**The band gaps of crystals of three elements**

For 12 crystals of three elements, the table shows the band gaps. These were obtained from SG4 calculations in VASP 6.6.1. All structures had first been relaxed with r2SCAN+D3(BJ). The mean atomic mass depends only on the formula, not on the calculations.

```
crystal    structure  mean atomic mass (u)  band gap (eV)
Pt8Te3Se5         Cm                   146            0.0
HfMo2O8         C2/m                    45            3.1
Zr2PtS6        P-31m                    63            1.2
H2C3S2        P2_1/c                    15            1.2
Pt8TeSe7         R3m                   140            0.0
H2C7S6           P-1                    19            1.0
ZrPt2S6        P-31m                    75            0.9
Te6H2C7          P-1                    57            0.2
Pt8Te7Se         R3m                   158            0.0
H2Se6C7          P-1                    37            0.8
H2C7O6           P-1                    12            1.8
GaInS3        Cmc2_1                    56            1.8
```

Compare Te6H2C7 with GaInS3. Their values of mean atomic mass are close, at 57 u and 56 u. Their values of band gap are not: 0.2 eV and 1.8 eV. The mean atomic mass and the band gap tend to move in opposite directions. Where the mean atomic mass is higher, the band gap is mostly smaller. The tendency fails for Zr2PtS6 and H2Se6C7. Of the two, Zr2PtS6 has the higher mean atomic mass, with 63 u against 37 u. But the band gap of Zr2PtS6 is larger: 1.2 eV against 0.8 eV. The 4 crystals that contain tellurium have a mean band gap of 0.1 eV. For the others, the mean is 1.5 eV.